For 8 crystals of space group I4/mmm, we calculated the mean nearest-neighbour distance and density with PET-MAD-S 1.6+D3(BJ) as implemented in UPET. Unlike the other columns, the mean atomic mass was not calculated but taken from the formula.

\begin{tabular}{lrrr}
\hline
crystal & mean atomic mass (u) & mean nearest-neighbour distance (Å) & density (g/cm³) \\
\hline
Ca4CCl4 & 34.9 & 2.70 & 2.729 \\
YSc2InN4 & 43.7 & 2.29 & 5.836 \\
Ca4CBr4 & 54.7 & 2.78 & 3.730 \\
PbF4 & 56.6 & 2.04 & 6.404 \\
CaSe2 & 66.0 & 2.65 & 4.206 \\
BaSr2Hf4PbO12 & 71.3 & 2.22 & 8.446 \\
Ca4CI4 & 75.5 & 2.93 & 4.352 \\
Cs5Ca2As3 & 96.9 & 3.45 & 4.197 \\
\hline
\end{tabular}

There is a tendency for the mean nearest-neighbour distance to be smaller where the density is higher. The tendency does not hold for Ca4CI4 and Ca4CCl4. Although Ca4CI4 has a higher density, 4.352 g/cm³ compared with 2.729 g/cm³, its mean nearest-neighbour distance of 2.93 Å is larger than the 2.70 Å of Ca4CCl4. Along Ca4CCl4 2.70 Å, Ca4CBr4 2.78 Å, Ca4CI4 2.93 Å, where only one element changes down a group, each step raises the mean nearest-neighbour distance. The density is almost equal for CaSe2 (4.206 g/cm³) and Cs5Ca2As3 (4.197 g/cm³), whereas the mean nearest-neighbour distance is 2.65 Å and 3.45 Å, respectively. The largest mean nearest-neighbour distance in the table belongs to Cs5Ca2As3, at 3.45 Å, and the smallest mean nearest-neighbour distance to PbF4, at 2.04 Å.